## Crystals of space group P3m1: Young's modulus, lattice parameter a, elastic constant C44 and density

For 8 crystals of space group P3m1 I calculated the Young's modulus, lattice parameter a, elastic constant C44 and density with SevenNet-l3i5+D3(BJ), using SevenNet 0.13.0, and collected the results in the table below.

| crystal | Young's modulus (GPa) | a (Å) | C44 (GPa) | density (g/cm³) |
|---|---|---|---|---|
| Mo4SeS7 | 67.8 | 3.1683 | 8 | 5.4 |
| In4Se3S | 32.3 | 4.0072 | 7 | 5.2 |
| Ge2SeS3 | 48.5 | 3.4698 | 7 | 4.4 |
| ZrHfSn2Se2S6 | 46.9 | 3.6770 | 8 | 5.2 |
| GaIn3Se4 | 29.9 | 3.9799 | 6 | 5.3 |
| Zn2PBr | 35.2 | 3.9644 | 5 | 4.3 |
| Si5PbC6 | 259.9 | 3.1534 | 84 | 5.1 |
| Ga4Se3S | 37.9 | 3.7350 | 6 | 4.8 |

The elastic constant C44 ranges from 5 GPa for Zn2PBr up to 84 GPa for Si5PbC6. There is a general tendency for the elastic constant C44 to be higher when the Young's modulus is higher, but it is a tendency, not a strict rule. Ga4Se3S and In4Se3S go against the trend. The Young's modulus is higher for Ga4Se3S (37.9 GPa versus 32.3 GPa), but the elastic constant C44 of Ga4Se3S (6 GPa) is lower than that of In4Se3S (7 GPa). The mean elastic constant C44 is 7 GPa for the 5 crystals that contain sulfur and 32 GPa for all the others.